# Band gap, electron affinity and ionisation energy of films with (100) faces: calculated values

Using VASP 6.6.1 with HSE06, I calculated the band gap, electron affinity and ionisation energy of 10 films with (100) faces, and these are the values. All structures come from an earlier relaxation with r2SCAN.

\begin{tabular}{lrrrrr}
\hline
crystal & crystal structure & film & band gap (eV) & electron affinity (eV) & ionisation energy (eV) \\
\hline
WO3(100) & P4/ncc & 10.5 Å & 2.77 & 6.961 & 9.728 \\
PbO2(100) & rutile & 12.5 Å & 0.87 & 7.625 & 8.494 \\
TlS(100) & I4/mcm & 7.7 Å & 2.13 & 4.170 & 6.299 \\
AlInP2(100) & Pmn2\_1 & 4.0 Å & 2.86 & 3.391 & 6.254 \\
In2AsN(100) & Pmn2\_1 & 5.8 Å & 1.35 & 4.286 & 5.636 \\
InCd2CuS4(100) & I-42m & 8.5 Å & 1.96 & 3.654 & 5.616 \\
Si2Ge3Sn(100) & Pmn2\_1 & 6.1 Å, H-capped & 2.15 & 2.943 & 5.093 \\
ThSeO(100) & P4/nmm & 10.0 Å & 2.32 & 2.446 & 4.764 \\
YSc4N5(100) & I4/m & 10.8 Å & 1.32 & 2.680 & 4.004 \\
YScN2(100) & P4/nmm & 6.7 Å & 1.81 & 1.871 & 3.680 \\
\hline
\end{tabular}

The largest band gap I found is that of AlInP2(100) (2.86 eV). The smallest band gap is that of PbO2(100) (0.87 eV). The band gap and the ionisation energy do not appear to be related in any clear way here. Split by whether they contain nitrogen, the crystals give mean band gaps of 1.49 eV (the 3 that do) and 2.15 eV (the rest).